### Calculated electron affinity, ionisation energy and mean nearest-neighbour distance of single layers that contain sulfur

The table below lists the electron affinity, ionisation energy and mean nearest-neighbour distance of 6 single layers that contain sulfur, all calculated with AM05 in SIESTA.

| crystal | electron affinity (eV) | ionisation energy (eV) | mean nearest-neighbour distance (Å) |
|---|---|---|---|
| ZrSnS4 | 6.353 | 6.486 | 2.56 |
| HfSn2S6 | 5.811 | 6.650 | 2.57 |
| HfMoSnS6 | 5.391 | 5.658 | 2.46 |
| NbSI2 | 4.482 | 4.973 | 2.51 |
| GeS | 3.269 | 4.617 | 2.40 |
| PbS | 2.707 | 4.361 | 2.70 |

- In this set, HfSn2S6 stands at the top in ionisation energy, with 6.650 eV, and PbS at the bottom, with 4.361 eV.
- The electron affinity and the ionisation energy tend to rise together: most crystals with a larger electron affinity also have a higher ionisation energy.
- A case that does not fit is that of ZrSnS4 and HfSn2S6. The electron affinity is 6.353 eV for ZrSnS4 and 5.811 eV for HfSn2S6, and the ionisation energy is 6.486 eV and 6.650 eV, so the crystal with the larger electron affinity here has the lower ionisation energy.
- The mean ionisation energy is 6.265 eV among the 3 crystals that contain tin and 4.650 eV among those that do not.